For 6 crystals of space group P4mm that contain ruthenium, we calculated the Poisson's ratio, elastic constant C11 and bulk modulus with SevenNet-l3i5 in SevenNet, and the results are listed in the table. One column is not a result of the calculations at all: the mean atomic mass is given by the formula.

```
crystal    Poisson's ratio  mean atomic mass (u)  C11 (GPa)  bulk modulus (GPa)
TaNb2Ru2W            0.432                125.46        215              200.43
Al3NiPtRu            0.396                 72.63        221              177.58
AlCuIrRu             0.364                 95.95        261              212.41
ScTaFeRu             0.352                 95.71        263              136.83
Al3NiIrRu            0.363                 72.15        285              198.64
CuAgIrRu             0.349                116.18        324              193.06
```

Compare elastic constant C11 and Poisson's ratio and you find that the higher the elastic constant C11, the lower the Poisson's ratio, in most but not all cases. The tendency does not hold everywhere. Take Al3NiIrRu and ScTaFeRu: Al3NiIrRu has the higher elastic constant C11, 285 GPa against 263 GPa, but its Poisson's ratio of 0.363 is higher than the 0.352 of ScTaFeRu. If we sort the table by elastic constant C11, CuAgIrRu comes out on top with 324 GPa and TaNb2Ru2W at the bottom with 215 GPa. If we split the table, the 3 crystals that contain iridium average 290 GPa in elastic constant C11, and the rest average 233 GPa. Keep in mind that such calculations say nothing about whether every one of these crystals can actually be made, and some are known only on paper.